The table below lists lattice parameter a and band gap for 6 crystals of space group P6_3/mmc that contain sulfur, calculated with vdW-DF-C09 in SIESTA. The average atomic mass column is taken from the chemical formula, not computed.

```
crystal  a (Å)  mean atomic mass (u)  band gap (eV)
GaS      3.596                 50.89          1.513
AlCuS2   3.519                 38.66          1.354
WS2      3.159                 82.65          0.847
InS      3.880                 73.44          0.725
HfS2     3.496                 80.87          0.000
TaS2     3.301                 81.69          0.000
```

- Sorting by lattice parameter a roughly reverses the order by mean atomic mass, with a larger lattice parameter a usually meaning a lower mean atomic mass.
- InS and AlCuS2 do not fit the tendency. The lattice parameter a of InS is larger (3.880 Å against 3.519 Å), while its mean atomic mass is higher (73.44 u against 38.66 u).
- Lattice parameter a ranges from 3.159 Å for WS2 to 3.880 Å for InS.
- AlCuS2 and HfS2 have nearly the same lattice parameter a (3.519 Å and 3.496 Å) but clearly different mean atomic mass (38.66 u and 80.87 u).